# Computed values of effective hole mass, electronic permittivity, Debye temperature and Poisson's ratio across crystals of space group P3m1

The following table contains 7 crystals of space group P3m1. For each, the effective hole mass, electronic permittivity, Debye temperature and Poisson's ratio were computed with PBEsol in VASP.

| crystal | hole mass (mₑ) | electronic relative permittivity | elastic Debye temperature (K) | Poisson's ratio |
|---|---|---|---|---|
| MgZn2BeTe4 | 0.3 | 7.618 | 223.3 | 0.309 |
| MgZnBeTe3 | 0.3 | 7.382 | 225.4 | 0.311 |
| ScAgS2 | 0.4 | 8.905 | 265.7 | 0.381 |
| Be3Cd3SeS5 | 0.6 | 6.088 | 313.1 | 0.326 |
| Al5GaAs3P3 | 0.3 | 9.362 | 427.6 | 0.268 |
| AlGa2P3 | 0.2 | 9.836 | 457.3 | 0.254 |
| YScN2 | 0.4 | 7.236 | 457.6 | 0.339 |

No clear relation between the Debye temperature and the electronic permittivity can be seen in this table. The highest Debye temperature in the table belongs to YScN2 (457.6 K), the lowest to MgZn2BeTe4 (223.3 K). Among the crystals in the table, 3 contain beryllium. Their mean Debye temperature is 253.9 K, while that of the rest is 402.1 K.